# Table of volume per atom and density: crystals that contain sodium

This table holds calculated volume per atom and density for 13 crystals that contain sodium. The method was MACE-MPA-0, and the program was MACE.

```
crystal        structure  volume per atom (Å³)  density (g/cm³)
NaVS2                R3m                  18.2            3.157
NaCu4S2O2           P3m1                  14.4            4.782
NaHf2BiO6          Fm-3m                  13.8            8.217
KNaTeO3               P3                  18.4            3.568
NaTaO3               R-3                  13.4            6.241
NaCu4S3O            P3m1                  16.1            4.459
Na3TlTe3           Pm-3m                  36.5            4.259
Na2PdC2            P-3m1                  18.6            3.143
NaSr2LaTi4O12      P-42m                  12.0            4.970
Na2Te               Pnma                  29.7            3.232
Na2Ga             I4/mcm                  27.6            2.320
BaNaNbBiO6         F-43m                  15.4            6.003
NaBiO3               R-3                  15.0            6.183
```

Crystals with a higher density mostly have a smaller volume per atom. Na3TlTe3 and NaVS2 go against this tendency. The density of Na3TlTe3 is 4.259 g/cm³ and that of NaVS2 is 3.157 g/cm³, but the volume per atom of Na3TlTe3, 36.5 Å³, is larger than that of NaVS2, 18.2 Å³. Na3TlTe3 is denser than NaVS2 despite a larger volume per atom. Its atoms are heavier on average, at 93.7 u against 34.5 u, and that accounts for the difference. The tendency likewise fails for NaHf2BiO6 against NaSr2LaTi4O12: a higher density (8.217 g/cm³ against 4.970 g/cm³) goes with a larger volume per atom (13.8 Å³ against 12.0 Å³). The mean atomic mass of NaHf2BiO6, 68.5 u, exceeds that of NaSr2LaTi4O12, 36.0 u, enough to make NaHf2BiO6 the denser of the two although its volume per atom is larger. The volume per atom is largest for Na3TlTe3 and smallest for NaSr2LaTi4O12. These calculations do not show whether all of these crystals can be made, and some exist only on paper.